## Crystals of space group I4/mmm, calculated mean nearest-neighbour distance, elastic constant C33 and elastic constant C12

The table below lists the mean nearest-neighbour distance, elastic constant C33 and elastic constant C12 of 6 crystals of space group I4/mmm, calculated at the PBEsol level with the unnamed code.

```json
[
  {"crystal": "K5Sr2Sb3", "mean nearest-neighbour distance (Å)": 3.51, "C33 (GPa)": 26.4, "C12 (GPa)": 11.55},
  {"crystal": "Hf6Ta", "mean nearest-neighbour distance (Å)": 3.07, "C33 (GPa)": 139.3, "C12 (GPa)": 62.05},
  {"crystal": "BaNbSb2", "mean nearest-neighbour distance (Å)": 3.02, "C33 (GPa)": 85.6, "C12 (GPa)": 65.15},
  {"crystal": "TaPt2", "mean nearest-neighbour distance (Å)": 2.73, "C33 (GPa)": 497.6, "C12 (GPa)": 298.37},
  {"crystal": "Cu2AgAu", "mean nearest-neighbour distance (Å)": 2.67, "C33 (GPa)": 162.7, "C12 (GPa)": 114.31},
  {"crystal": "CsRe2P2", "mean nearest-neighbour distance (Å)": 2.64, "C33 (GPa)": 73.6, "C12 (GPa)": 137.25}
]
```

For mean nearest-neighbour distance, the extremes are K5Sr2Sb3 at 3.51 Å and CsRe2P2 at 2.64 Å, the former being the largest and the latter the smallest in the table. The data suggest that the mean nearest-neighbour distance is generally smaller for crystals with a higher elastic constant C12. This does not hold for every pair. TaPt2 has the higher elastic constant C12 (298.37 GPa against 114.31 GPa for Cu2AgAu), yet its mean nearest-neighbour distance is larger: 2.73 Å against 2.67 Å.